The table lists band gap and effective electron mass for 6 crystals of space group R-3m, calculated with SCAN in VASP. These calculations start from structures that had already been relaxed with PBEsol. Mean atomic masses are listed for reference. They follow from the formula alone.

| crystal | band gap (eV) | mean atomic mass (u) | electron mass (mₑ) |
|---|---|---|---|
| Sc2AlInN4 | 1.8 | 36 | 0.5 |
| Sc3Ga2N5 | 1.3 | 34 | 0.5 |
| Ca3Ta4SnO14 | 1.4 | 54 | 0.7 |
| Sc3Al2N5 | 0.9 | 26 | 0.4 |
| CaTa4Sn3O14 | 1.4 | 61 | 0.9 |
| Sc3In2N5 | 1.6 | 43 | 0.6 |

CaTa4Sn3O14 tops the table in effective electron mass with 0.9 mₑ, while Sc3Al2N5 comes last with 0.4 mₑ. There is a tendency for the mean atomic mass to be higher in crystals whose effective electron mass is larger. The effective electron mass grows steadily along Sc3Al2N5 0.4 mₑ, Sc3Ga2N5 0.5 mₑ, Sc3In2N5 0.6 mₑ, where a single element is replaced by the next one down its group.